Ionisation energy, mean nearest-neighbour distance and electron affinity for a set of sheets that contain antimony

For 12 sheets that contain antimony, we calculated the ionisation energy, mean nearest-neighbour distance and electron affinity with r2SCAN, using the unnamed code, and collect the results in the following table.

| crystal | ionisation energy (eV) | mean nearest-neighbour distance (Å) | electron affinity (eV) |
|---|---|---|---|
| PbSb2Te4 | 5.260 | 3.095 | 4.263 |
| Pb3Bi2Sb4Te12 | 5.356 | 3.091 | 4.263 |
| Bi3SbTe6 | 5.524 | 3.058 | 4.527 |
| Bi2Sb4Te9 | 5.246 | 3.036 | 4.294 |
| Y2Sb4Te9 | 5.411 | 3.002 | 4.190 |
| Ge3BiSb5Te12 | 5.066 | 2.979 | 4.152 |
| Bi2Sb2Te3Se3 | 5.477 | 2.903 | 4.585 |
| Bi2Sb4Se9 | 5.722 | 2.838 | 4.943 |
| Bi2Sb4TeSe8 | 5.715 | 2.835 | 4.896 |
| BiSbTeS2 | 6.229 | 2.809 | 4.815 |
| BiSbBr2O2 | 7.001 | 2.529 | 4.864 |
| BSb | 4.663 | 2.143 | 4.213 |

The largest electron affinity in the table belongs to Bi2Sb4Se9, with 4.943 eV, and the smallest electron affinity to Ge3BiSb5Te12, with 4.152 eV. In most cases, a larger electron affinity goes together with a higher ionisation energy. The trend does not hold for Bi2Sb4Te9 and Y2Sb4Te9. Although Bi2Sb4Te9 has the larger electron affinity of the two (4.294 eV against 4.190 eV), its ionisation energy is lower than that of Y2Sb4Te9 (5.246 eV against 5.411 eV). The mean electron affinity is 4.808 eV for the 3 crystals that contain selenium and 4.398 eV for all other entries.